Computed density of states near the Fermi level and substitution energy for point defects in crystals that contain gallium

Calculations with PBEsol in the unnamed plane-wave code supply the density of states near the Fermi level and substitution energy of 11 point defects in crystals that contain gallium, which the following table sets side by side.

```
crystal     crystal structure                      defect  DOS within 0.4 eV of the Fermi level (states/eV per atom)  substitution energy (eV)
AlGa4P2N3                 R3m   C-doped, cell of 30 atoms                                                      0.069                      1.98
Ga2CO                     R3m   N-doped, cell of 28 atoms                                                      0.118                      1.90
Ga2InSb2As               P3m1  Sn-doped, cell of 24 atoms                                                      0.121                      0.40
AlGa8Ni6                  R-3  Zn-doped, cell of 30 atoms                                                      0.294                      0.41
GaInTe2                  R-3m  Cd-doped, cell of 52 atoms                                                      0.387                     -0.01
Nb2GaC               P6_3/mmc  Zn-doped, cell of 32 atoms                                                      0.395                      0.67
Ga3In5Ir4               P-43m  Ge-doped, cell of 24 atoms                                                      0.459                      0.20
Hf5GaSn3             P6_3/mcm  Ti-doped, cell of 36 atoms                                                      0.563                      0.04
GaMo2C               P6_3/mmc  Nb-doped, cell of 32 atoms                                                      0.578                     -0.85
Cr3Ga                   Pm-3n   V-doped, cell of 32 atoms                                                      0.640                     -0.35
Ti6Ga2C                P4/mmm  Ta-doped, cell of 36 atoms                                                      0.989                      0.28
```

The table shows an opposing tendency: a higher substitution energy usually goes with a lower density of states near the Fermi level. With a substitution energy of 0.28 eV, Ta-doped Ti6Ga2C outranks Cd-doped GaInTe2 at -0.01 eV. Its density of states near the Fermi level, however, comes out higher: 0.989 states/eV per atom for Ta-doped Ti6Ga2C against 0.387 states/eV per atom for Cd-doped GaInTe2. Ta-doped Ti6Ga2C has the highest density of states near the Fermi level in the table, 0.989 states/eV per atom, while C-doped AlGa4P2N3 has the lowest, 0.069 states/eV per atom. The defects carry no charge. Their energies treat atoms as exchanged with the pure elements.